**Selenium-doped crystals that contain oxygen: calculated change in volume per atom and distance to the site's neighbours**

For this numerical experiment the change in volume per atom and distance to the site's neighbours of 9 selenium-doped crystals that contain oxygen were calculated with SevenNet-0, using SevenNet 0.13.0, and the results are collected in the following table.

| crystal | crystal structure | defect | change in volume (%) | mean distance to neighbours (Å) |
|---|---|---|---|---|
| LuYO2F2 | R3m | Se-doped, cell of 24 atoms | 17.15 | 3.0390 |
| LiNbO3 | R-3 | Se-doped, cell of 40 atoms | 6.77 | 2.6136 |
| Nb4O5 | P4_2/nmc | Se-doped, cell of 36 atoms | 3.78 | 2.5372 |
| TiO2 | I4_1/amd | Se-doped, cell of 30 atoms | 5.93 | 2.4957 |
| AlAgO2 | P6_3/mmc | Se-doped, cell of 32 atoms | 5.46 | 2.4621 |
| BaRuO3 | P6_3/mmc | Se-doped, cell of 30 atoms | 5.57 | 2.4359 |
| CaMoO4 | I4_1/a | Se-doped, cell of 24 atoms | 7.16 | 2.3441 |
| GeO2 | P4_12_12 | Se-doped, cell of 24 atoms | 6.93 | 2.3245 |
| LaCuO2 | R-3m | Se-doped, cell of 32 atoms | 3.95 | 2.1656 |

Sorting the crystals by distance to the site's neighbours does not bring their change in volume per atom into any recognizable order. Of all the crystals listed, Se-doped LuYO2F2 shows the largest change in volume per atom (17.15 %) and Se-doped Nb4O5 the smallest (3.78 %).